Calculations with PET-MAD-S 1.6, run in UPET, supplied the volume per atom, density and formation energy of the 10 crystals that contain gallium collected in the table below. The mean atomic mass shown alongside follows from the formula alone and is not a calculated result.

| crystal | volume per atom (Å³) | mean atomic mass (u) | density (g/cm³) | formation energy (eV/atom) |
|---|---|---|---|---|
| ScGa2InN4 (Imma) | 10.6 | 44 | 6.9 | -0.5988 |
| Y3ScGa2N6 (Pmmm) | 12.8 | 45 | 5.8 | -1.2506 |
| AlGa2SbN2 (Cm) | 15.3 | 53 | 5.7 | -0.4198 |
| Ga5InSb6 (P3m1) | 29.9 | 99 | 5.5 | -0.2252 |
| AlGa4Sb4As (Cm) | 27.7 | 87 | 5.2 | -0.2691 |
| Ga2In2SbAsP2 (Cm) | 25.6 | 78 | 5.1 | -0.3255 |
| Ga2AsP (P2_1/m) | 21.6 | 61 | 4.7 | -0.3350 |
| GaAlAs2 (Cc) | 22.9 | 62 | 4.5 | -0.5167 |
| Ga4Te2SeS3 (Cm) | 26.7 | 71 | 4.4 | -0.7031 |
| Al8GaInAs10 (Cm) | 23.4 | 57 | 4.1 | -0.5695 |

In most cases, the crystals with the higher mean atomic mass are also the ones with the larger volume per atom. Ga2In2SbAsP2 and Ga4Te2SeS3 go against the tendency: Ga2In2SbAsP2 has the higher mean atomic mass of the two (78 u against 71 u), while its volume per atom is smaller (25.6 Å³ against 26.7 Å³).